Defect formation energy and maximum gap near the Fermi level for point defects in crystals that contain indium: calculated values

The table below gives the defect formation energy and maximum gap near the Fermi level of 6 point defects in crystals that contain indium, as calculated with r2SCAN in GPAW 26.7.0.

| crystal | crystal structure | defect | defect formation energy (eV) | max. gap near the Fermi level (eV) |
|---|---|---|---|---|
| LiInTe2 | I-42d | Li interstitial, cell of 33 atoms | -0.10 | 1.532 |
| In2Se3 | P6_1 | Se vacancy (site 3 of 3), cell of 29 atoms | 0.36 | 1.521 |
| AlIn4As4P | Cm | Al-on-In antisite (site 2 of 4), cell of 30 atoms | -0.44 | 0.696 |
| AlIn4P5 | R3m | P vacancy (site 3 of 5), cell of 29 atoms | 2.91 | 0.384 |
| In6As5P | Cm | In vacancy (site 6 of 6), cell of 23 atoms | 4.05 | 0.344 |
| In6AsP5 | C222 | P vacancy (site 1 of 3), cell of 23 atoms | 2.85 | 0.309 |

Of all crystals listed, the Li interstitial in LiInTe2 has the largest maximum gap near the Fermi level, at 1.532 eV, and the P vacancy in In6AsP5 the smallest, at 0.309 eV. A tendency can be seen for the maximum gap near the Fermi level to be smaller where the defect formation energy is higher. Against this tendency, the Li interstitial in LiInTe2 has a higher defect formation energy than the Al-on-In antisite in AlIn4As4P (-0.10 eV against -0.44 eV) and still a larger maximum gap near the Fermi level (1.532 eV against 0.696 eV). The 3 crystals that contain arsenic have a mean maximum gap near the Fermi level of 0.450 eV, and the others one of 1.146 eV. The defects are taken as neutral, and their energies refer to atoms exchanged with the pure elements.